**Results for films with (101) faces that contain copper: mean nearest-neighbour distance and surface energy**

Below are mean nearest-neighbour distance and surface energy of 6 films with (101) faces that contain copper. All values come from EAM calculations run in LAMMPS 22 Jul 2025.

```
crystal	crystal structure	film	mean nearest-neighbour distance (Å)	surface energy (J/m²)
Al4CuPt(101)	P4/mmm	6.7 Å	2.558	0.61
Cu2Ag3(101)	P4/nmm	5.6 Å	2.649	1.18
Al2Cu(101)	I4/mcm	5.7 Å	2.508	1.22
Al3Cu2(101)	I4/mmm	5.4 Å	2.523	1.37
AlCu(101)	P4/mmm	10.7 Å	2.567	1.50
TiCu(101)	P4/nmm	16.6 Å	2.602	1.65
```

This table shows no consistent relation between the mean nearest-neighbour distance and the surface energy. Cu2Ag3(101) has the largest mean nearest-neighbour distance (2.649 Å), Al2Cu(101) the smallest (2.508 Å).